Here we compare 12 crystals of space group C222 that contain oxygen by their minimum direct gaps. The values are not measured but calculated, with HSE06 in VASP 6.6.1. The geometries were not relaxed with the method used here but beforehand with r2SCAN. The mean atomic mass needs no calculation of this kind, since it follows from the formula alone.

| crystal | mean atomic mass (u) | minimum direct gap (eV) |
|---|---|---|
| HfSi3O8 | 32.6 | 6.757 |
| GeC2O6 | 21.4 | 6.518 |
| HfTi3O8 | 37.5 | 3.745 |
| Zr2HfSiO8 | 43.1 | 5.026 |
| HfSn3O8 | 55.2 | 4.258 |
| Ge2SnO6 | 40.0 | 4.451 |
| ScNb2AlO8 | 32.1 | 3.136 |
| Zr2HfGeO8 | 46.8 | 5.394 |
| Zr2HfSnO8 | 50.6 | 5.785 |
| ScNb2GaO8 | 35.7 | 3.332 |
| Zr3HfO8 | 48.3 | 5.699 |
| ZrHf2TiO8 | 52.0 | 4.569 |

Looking down the column for minimum direct gap, we find the largest value for HfSi3O8 (6.757 eV) and the smallest for ScNb2AlO8 (3.136 eV). Knowing the minimum direct gap of a crystal in this table tells us little about its mean atomic mass. Along Zr2HfSiO8 5.026 eV, Zr2HfGeO8 5.394 eV, Zr2HfSnO8 5.785 eV, where one element moves down its group while the rest stay the same, the minimum direct gap increases step by step.